For 7 crystals with the Heusler structure that contain cobalt, the Fermi velocity, lattice parameter a and formation energy were computed with Quantum ESPRESSO 7.5 using PBE. The values are collected in the table below.

| crystal | mean Fermi velocity (×10⁵ m/s) | a (Å) | formation energy (eV/atom) |
|---|---|---|---|
| Cr2TlCo | 2.0 | 6.340 | 0.6705 |
| TiBeCo2 | 3.2 | 5.584 | -0.4094 |
| FeCoNi2 | 1.9 | 5.656 | 0.1140 |
| Cr2CoPb | 2.4 | 6.370 | 0.6283 |
| Cr2GaCo | 1.8 | 5.910 | 0.1500 |
| Ta2CoMo | 3.5 | 6.311 | -0.1279 |
| FeCo2Pt | 2.4 | 5.878 | 0.0092 |

- No crystal in the table exceeds Cr2TlCo in formation energy (0.6705 eV/atom), and none falls below TiBeCo2 (-0.4094 eV/atom).
- Broadly speaking, formation energy and lattice parameter a move together: the crystals whose formation energy is higher mostly show a larger lattice parameter a.
- The tendency is not without exceptions. Thus FeCoNi2 has a higher formation energy than Ta2CoMo (0.1140 eV/atom against -0.1279 eV/atom), yet its lattice parameter a is smaller: 5.656 Å compared with 6.311 Å.
- Of the crystals listed, 3 contain chromium. Their mean formation energy is 0.4829 eV/atom, against -0.1035 eV/atom for the remainder.